Listed here are the maximum atomic spin moment, density of states near the Fermi level and Fermi velocity of 9 crystals that contain nickel. All values were obtained from r2SCAN+rVV10 calculations run in the unnamed plane-wave code. Structural relaxation was done separately with PBE, and the relaxed structures were used as input.

| crystal | structure | max. spin moment of an atom (μB) | DOS within 0.2 eV of the Fermi level (states/eV per atom) | mean Fermi velocity (×10⁵ m/s) |
|---|---|---|---|---|
| MnFeNi | I4mm | 3.2 | 0.56 | 4.5 |
| Ni3Ir | R-3m | 0.9 | 1.17 | 3.2 |
| Fe2CoNi | Cm | 2.9 | 0.68 | 3.6 |
| FeNi | P4/mmm | 3.0 | 0.59 | 5.3 |
| Ni2Cu | I4/mmm | 0.7 | 1.06 | 2.8 |
| FeCoNi | P3m1 | 2.9 | 0.95 | 3.1 |
| Ni3Ru | R-3m | 0.9 | 1.41 | 2.9 |
| Ni3Sb | R-3m | 0.8 | 0.86 | 2.8 |
| MnCo2Ni | Pmm2 | 3.4 | 0.81 | 3.0 |

On the whole, maximum atomic spin moment increases along with Fermi velocity: where the Fermi velocity is higher, the maximum atomic spin moment is usually larger too. Exceptions exist, such as Fe2CoNi compared with MnCo2Ni. The Fermi velocity of Fe2CoNi (3.6 ×10⁵ m/s) is higher than that of MnCo2Ni (3.0 ×10⁵ m/s), but its maximum atomic spin moment (2.9 μB) is smaller than 3.4 μB. The mean Fermi velocity is 4.1 ×10⁵ m/s for the 4 crystals that contain iron and 2.9 ×10⁵ m/s for all others in the table.